**Crystals of two elements, calculated volume per atom and static permittivity**

For 9 crystals of two elements, volume per atom and static permittivity were calculated with r2SCAN+D4 using the unnamed code. The results are tabulated below.

<table>
<tr><th>crystal</th><th>structure</th><th>volume per atom (Å³)</th><th>static relative permittivity</th></tr>
<tr><td>CaF2</td><td>Pnnm</td><td>15.7</td><td>6.33</td></tr>
<tr><td>MgSe</td><td>R3m</td><td>26.0</td><td>6.63</td></tr>
<tr><td>BeS</td><td>zinc blende</td><td>14.3</td><td>7.02</td></tr>
<tr><td>Si3N4</td><td>P6_3/m</td><td>10.3</td><td>7.68</td></tr>
<tr><td>AcBr3</td><td>P6_3/m</td><td>33.3</td><td>8.19</td></tr>
<tr><td>Li3N</td><td>P6/mmm</td><td>10.8</td><td>9.82</td></tr>
<tr><td>AgCl</td><td>rock salt</td><td>21.0</td><td>10.32</td></tr>
<tr><td>MgS</td><td>NiAs type</td><td>17.5</td><td>12.68</td></tr>
<tr><td>MgSe</td><td>NiAs type</td><td>20.3</td><td>14.30</td></tr>
</table>

AcBr3 has the largest volume per atom in the table, 33.3 Å³. The smallest volume per atom, 10.3 Å³, belongs to Si3N4. There is no evident relation between the static permittivity and the volume per atom among the crystals listed.